## Mean nearest-neighbour distance and band gap for a set of sheets that contain sulfur

This table holds the mean nearest-neighbour distance and band gap that I calculated for 10 sheets that contain sulfur. The calculations were done with GFN1-xTB in tblite.

```
crystal,mean nearest-neighbour distance (Å),band gap (eV)
NbW3Se4S4,2.449,0.00
WMo2Se2S4,2.455,1.55
Nb2MoS6,2.433,0.00
Zr2W2TeSeS6,2.495,0.16
TiW2SeS5,2.392,0.24
ZrWSeS3,2.480,0.30
Pt3SnS8,2.404,1.57
Nb4Se5S3,2.476,0.00
Pt3Se2S4,2.448,1.35
Nb3SnSe2S6,2.434,0.00
```

No clear connection between the band gap and the mean nearest-neighbour distance shows up in these results. Averaged over the 4 crystals that contain niobium, the band gap is 0.00 eV, against 0.86 eV for the remaining ones.